## Crystals that contain indium: calculated heat capacities at 300 K

The following table summarizes the heat capacities at 300 K of 10 crystals that contain indium, as calculated with VASP at the PBEsol level. Unlike the other columns, the mean atomic mass is determined by the composition alone and was not calculated.

```
crystal	isobaric heat capacity at 300 K (J/(K·mol of atoms))	mean atomic mass (u)
AlIn2Sb2P (I-4m2)	23.3	88.5
AlGa2InP4 (I-42m)	21.8	50.6
InP (rock salt)	24.9	72.9
HfInAu2 (Heusler)	25.4	171.8
Sc3InN4 (Pm-3m)	19.9	38.2
ScAlIn2N4 (Cmmm)	20.6	44.7
RbInTe2 (I4/mcm)	25.2	113.9
Al2InP2N (I-4m2)	20.6	40.8
GaIn3P4 (P-43m)	22.5	67.3
In3Pd2 (P-3m1)	25.1	111.5
```

- The heat capacity at 300 K ranges from 19.9 J/(K·mol of atoms) for Sc3InN4 to 25.4 J/(K·mol of atoms) for HfInAu2.
- On the whole, crystals with a higher mean atomic mass are found to have a higher heat capacity at 300 K.
- A deviation is observed for AlIn2Sb2P compared with InP. Its mean atomic mass is higher (88.5 u against 72.9 u), but its heat capacity at 300 K (23.3 J/(K·mol of atoms)) is lower than that of InP (24.9 J/(K·mol of atoms)).
- Averaged over the 3 crystals that contain nitrogen, the heat capacity at 300 K is 20.4 J/(K·mol of atoms). For the rest of the table, the average is 24.0 J/(K·mol of atoms).